# Debye temperature, Young's modulus and formation energy of crystals of space group I4/mmm

Values of Debye temperature, Young's modulus and formation energy for 16 crystals of space group I4/mmm are given below. They were calculated with UPET 0.3.1 at the PET-OMat-S level.

| crystal | elastic Debye temperature (K) | Young's modulus (GPa) | formation energy (eV/atom) |
|---|---|---|---|
| Ba2ZrTe4 | 152.3 | 34 | -1.303 |
| BaAg2Se2 | 183.8 | 47 | -0.862 |
| CsV2P2 | 259.7 | 53 | -0.526 |
| Cu4Ag3 | 233.8 | 75 | 0.047 |
| NiIr2Si6 | 300.0 | 102 | -0.457 |
| Ta8Cr | 205.9 | 111 | 0.025 |
| FeCo8Se6S2 | 345.8 | 118 | -0.267 |
| FeCo8Se4S4 | 370.5 | 126 | -0.315 |
| Co3Pt2Si10 | 375.7 | 132 | -0.459 |
| Fe12CoNiPt2 | 356.3 | 161 | -0.038 |
| MnFeNi2 | 426.3 | 170 | -0.029 |
| FeCo2Ni2 | 410.9 | 176 | 0.009 |
| MnFe3Pt4 | 306.4 | 191 | -0.253 |
| YAl8Co4 | 558.2 | 201 | -0.520 |
| Co2NiPt5 | 317.5 | 236 | -0.075 |
| Sc2GaN3 | 750.2 | 317 | -1.280 |

Cu4Ag3 has the highest formation energy in the table, at 0.047 eV/atom. Ba2ZrTe4 has the lowest, at -1.303 eV/atom. We find no clear trend of the formation energy with the Young's modulus in this set.